# Results for crystals of three elements: formation energy and effective hole mass

The table below contains 7 crystals of three elements, together with their formation energy and effective hole mass as calculated in SIESTA with RPBE.

| crystal | structure | formation energy (eV/atom) | hole mass (mₑ) |
|---|---|---|---|
| Na3Li3Sb2 | P3m1 | -0.4862 | 0.320 |
| Al6As5P | P31m | -0.5349 | 0.306 |
| Be2HgS3 | P6_3mc | -0.6601 | 0.559 |
| Sc2GeTe4 | Cccm | -0.8070 | 0.496 |
| SnSiO4 | C222_1 | -1.7670 | 3.917 |
| SiGeO4 | P2_1 | -1.8969 | 2.857 |
| AlInO3 | R3c | -2.0643 | 2.892 |

In most cases, the crystals with a higher formation energy are those with a smaller effective hole mass. An exception is found in Na3Li3Sb2 and Al6As5P: although the formation energy of Na3Li3Sb2 is higher (-0.4862 eV/atom against -0.5349 eV/atom), its effective hole mass is larger than that of Al6As5P (0.320 mₑ against 0.306 mₑ).

The 3 crystals that contain oxygen have a mean formation energy of -1.9094 eV/atom, while the others have a mean of -0.6220 eV/atom. Among these crystals, the formation energy of Na3Li3Sb2 is the highest, at -0.4862 eV/atom. That of AlInO3 is the lowest, at -2.0643 eV/atom.